### Computed Debye temperature, mean nearest-neighbour distance and Poisson's ratio of crystals that contain zirconium

Here we turn to 15 crystals that contain zirconium. Their Debye temperature, mean nearest-neighbour distance and Poisson's ratio, as listed in the table, come from calculations with rigid-ion Morse performed in LAMMPS 22 Jul 2025.

| crystal | structure | elastic Debye temperature (K) | mean nearest-neighbour distance (Å) | Poisson's ratio |
|---|---|---|---|---|
| Ba4SrZr5O15 | Cmmm | 559 | 2.264 | 0.260 |
| BaSrZr2O6 | P4/mmm | 571 | 2.257 | 0.263 |
| Ba3ZrSn2O9 | P4/mmm | 513 | 2.238 | 0.251 |
| BaSrZr2O6 | I-42m | 558 | 2.238 | 0.244 |
| Ba4ZrSn3O12 | Im-3m | 505 | 2.233 | 0.252 |
| BaSrZrSnO6 | P4/nmm | 544 | 2.228 | 0.254 |
| Sr2ZrTiO6 | Fm-3m | 591 | 2.147 | 0.275 |
| Zr3GeO8 | R-3m | 693 | 2.114 | 0.307 |
| ZrO2 | P2_1/c | 665 | 2.110 | 0.243 |
| Zr3SnO8 | R-3 | 700 | 2.090 | 0.277 |
| Sc2ZrO5 | Cmc2_1 | 607 | 2.066 | 0.315 |
| Mg4ZrGeO8 | C2/m | 591 | 1.958 | 0.312 |
| ZrGeO4 | P2_1/c | 730 | 1.911 | 0.292 |
| Zr2GeO6 | C222 | 201 | 1.845 | 0.456 |
| Zr2TiSi3O12 | P2 | 309 | 1.668 | 0.327 |

The table shows a general tendency for the Poisson's ratio to decrease with increasing mean nearest-neighbour distance, even if individual crystals depart from it. A comparison of BaSrZr2O6 (P4/mmm) with ZrO2 runs the other way. With 2.257 Å against 2.110 Å, the mean nearest-neighbour distance of BaSrZr2O6 (P4/mmm) is larger, while its Poisson's ratio, 0.263 against 0.243, is higher.